Product of resistivity and mean free path and c-axis Drude plasma energy of crystals that contain tantalum, computed values

For 10 crystals that contain tantalum, the product of resistivity and mean free path and c-axis Drude plasma energy given here were obtained from r2SCAN calculations carried out with VASP 6.6.1. Unlike the other columns, the mean atomic mass is derived from the formula rather than calculated.

| crystal | mean atomic mass (u) | resistivity × mean free path (×10⁻¹⁶ Ω m²) | c-axis Drude plasma energy (eV) |
|---|---|---|---|
| TaSi2C3 (P3m1) | 45.5 | 21.5 | 2.8 |
| TiTaNbN3 (I4mm) | 60.6 | 5.5 | 7.1 |
| TaVC2 (P-6m2) | 64.0 | 8.6 | 6.8 |
| TaP2 (P6/mmm) | 81.0 | 5.6 | 9.7 |
| TiTaCu2 (P-6m2) | 89.0 | 9.2 | 4.8 |
| TaNbC (P3m1) | 95.3 | 24.4 | 3.6 |
| ZrTaSi (P4/nmm) | 100.1 | 16.8 | 2.7 |
| TaAlRhRu (P4mm) | 103.0 | 10.6 | 5.2 |
| TiTaAg2 (P-6m2) | 111.1 | 11.8 | 4.0 |
| HfTaSi (P4/nmm) | 129.2 | 16.4 | 2.9 |

In general, a higher c-axis Drude plasma energy goes along with a smaller product of resistivity and mean free path in this set. This is not without exceptions. TaNbC, whose c-axis Drude plasma energy of 3.6 eV is higher than that of ZrTaSi (2.7 eV), has a product of resistivity and mean free path of 24.4 ×10⁻¹⁶ Ω m², which is larger than the 16.8 ×10⁻¹⁶ Ω m² of ZrTaSi. The 3 crystals that contain silicon have a mean product of resistivity and mean free path of 18.2 ×10⁻¹⁶ Ω m², while the remaining ones average 10.8 ×10⁻¹⁶ Ω m². The product of resistivity and mean free path ranges from 5.5 ×10⁻¹⁶ Ω m² for TiTaNbN3 up to 24.4 ×10⁻¹⁶ Ω m² for TaNbC.